A table of density, density of states near the Fermi level and mean nearest-neighbour distance for crystals of space group P6_3/mmc

The table below lists the density, density of states near the Fermi level and mean nearest-neighbour distance of 17 crystals of space group P6_3/mmc, calculated with HSE06 in the unnamed code.

| crystal | density (g/cm³) | DOS within 0.2 eV of the Fermi level (states/eV per atom) | mean nearest-neighbour distance (Å) |
|---|---|---|---|
| Sc2GaC | 4.12 | 0.328 | 2.475 |
| Ti2S | 4.50 | 0.419 | 2.453 |
| Zr2S | 5.90 | 0.305 | 2.640 |
| Nb2AlN | 6.85 | 0.204 | 2.341 |
| MoP | 7.47 | 0.317 | 2.433 |
| Cr3Ge | 7.91 | 0.458 | 2.415 |
| Ni3Si | 8.16 | 0.290 | 2.424 |
| ZrNi2Sb | 8.77 | 0.475 | 2.588 |
| MoC | 8.79 | 0.271 | 2.177 |
| MoAs | 8.99 | 0.324 | 2.529 |
| MoN | 9.35 | 0.275 | 2.138 |
| Ni3Ge | 9.39 | 0.308 | 2.484 |
| Ni3Sn | 9.81 | 0.319 | 2.549 |
| Mo3Ge | 9.93 | 0.416 | 2.690 |
| YTaN2 | 10.37 | 0.016 | 2.261 |
| Ru3Mo | 12.10 | 0.795 | 2.658 |
| IrRu3 | 15.39 | 0.677 | 2.636 |

As a rule, the higher the density of states near the Fermi level, the larger the mean nearest-neighbour distance, though not without exceptions. Not every pair follows this. For Cr3Ge and Zr2S the density of states near the Fermi level is 0.458 states/eV per atom and 0.305 states/eV per atom, and the mean nearest-neighbour distance is 2.415 Å and 2.640 Å, so Cr3Ge has the higher density of states near the Fermi level but the smaller mean nearest-neighbour distance. The same happens with Ti2S and Ni3Sn: the density of states near the Fermi level of Ti2S is higher (0.419 states/eV per atom against 0.319 states/eV per atom), but its mean nearest-neighbour distance of 2.453 Å is smaller than the 2.549 Å of Ni3Sn. A series in which one element moves down its group shows the mean nearest-neighbour distance increasing at every step: MoN 2.138 Å, MoP 2.433 Å, MoAs 2.529 Å.